The ionisation energy, minimum direct gap and electron affinity of 10 films with (001) faces appear in the table that follows. They come from calculations with HSE06, carried out in the unnamed plane-wave code. All geometries were taken from earlier relaxations with PBEsol.

| crystal | crystal structure | film | ionisation energy (eV) | minimum direct gap (eV) | electron affinity (eV) |
|---|---|---|---|---|---|
| Sr2NF(001) | – | 13 Å, F at the surface | 2.9 | 1.7 | 1.22 |
| Sr10N5Cl2F3(001) | – | 13 Å, Cl at the surface | 3.6 | 2.2 | 1.44 |
| Sr10Br2N5F3(001) | – | 13 Å, Br at the surface | 4.3 | 2.1 | 2.18 |
| ZrTiO4(001) | P2/c | 10.2 Å | 7.1 | 3.9 | 3.17 |
| Si(001) | Cmcm | 6.3 Å, H-capped | 4.9 | 1.4 | 3.52 |
| BaTiS4(001) | C2/c | 11.1 Å | 5.8 | 2.3 | 3.62 |
| Rh4BiAs3Te4(001) | – | 12 Å, Bi at the surface | 4.7 | 0.6 | 4.28 |
| Rh4SbAs3Te4(001) | – | 12 Å, Sb at the surface | 5.1 | 0.7 | 4.49 |
| RhAsTe(001) | – | 12 Å, As at the surface | 5.1 | 0.6 | 4.55 |
| Rh4As3PTe4(001) | – | 12 Å, P at the surface | 5.1 | 0.6 | 4.60 |

Of the crystals listed, 4 contain tellurium. Their mean minimum direct gap is 0.6 eV, against 2.3 eV for the others. Crystals with a larger electron affinity tend, on the whole, to have a smaller minimum direct gap. Compare ZrTiO4(001) with Sr2NF(001). The electron affinity of ZrTiO4(001) is larger (3.17 eV against 1.22 eV), while its minimum direct gap is larger (3.9 eV against 1.7 eV).